The table below lists the calculated outward shift of the neighbours, defect formation energy and maximum shift of a host atom of 10 indium vacancies in crystals that contain phosphorus, obtained with PBEsol in the unnamed code.

| crystal | crystal structure | defect | mean outward shift of neighbours (Å) | defect formation energy (eV) | max. shift of a host atom (Å) |
|---|---|---|---|---|---|
| GaInP2 | R-3m | In vacancy, cell of 27 atoms | 0.09 | 1.959 | 0.10 |
| AlIn2SbP2 | Imm2 | In vacancy (next to 4 P), cell of 29 atoms | -0.27 | 3.584 | 0.35 |
| Al2In2P3N | P3m1 | In vacancy (next to 3 N and 1 P), cell of 31 atoms | 0.22 | 4.436 | 0.39 |
| In7As6P | R3 | In vacancy (site 1 of 3), cell of 27 atoms | -0.34 | 3.554 | 0.39 |
| In6As5P | Cm | In vacancy (site 5 of 6), cell of 35 atoms | -0.39 | 3.302 | 0.43 |
| In3As2P | Imm2 | In vacancy (next to 3 As and 1 P), cell of 29 atoms | -0.37 | 3.538 | 0.45 |
| In4AsP3 | P3m1 | In vacancy (site 4 of 4), cell of 31 atoms | -0.26 | 3.806 | 0.46 |
| In2AsP | P-4m2 | In vacancy, cell of 31 atoms | -0.36 | 3.762 | 0.47 |
| In5As2P2N | R3m | In vacancy (site 5 of 5), cell of 29 atoms | -0.37 | 3.438 | 0.51 |
| AlGaIn4P6 | Cm | In vacancy (site 2 of 4), cell of 35 atoms | -0.42 | 4.061 | 0.78 |

The largest outward shift of the neighbours in the table belongs to the In vacancy in Al2In2P3N (0.22 Å), and the smallest to the In vacancy in AlGaIn4P6 (-0.42 Å). The outward shift of the neighbours and the maximum shift of a host atom tend to run counter to each other, with a larger outward shift of the neighbours generally accompanied by a smaller maximum shift of a host atom. Still, there are departures from the trend, such as the In vacancy in In2AsP and the In vacancy in In6As5P. Here the In vacancy in In2AsP has the larger outward shift of the neighbours, at -0.36 Å against -0.39 Å, while its maximum shift of a host atom is larger, at 0.47 Å against 0.43 Å. Taken as a group, the 6 crystals that contain arsenic show a mean outward shift of the neighbours of -0.35 Å. For the remaining crystals the mean is -0.10 Å.

Here the defects carry no charge, and their energies assume that atoms are exchanged with the pure elements.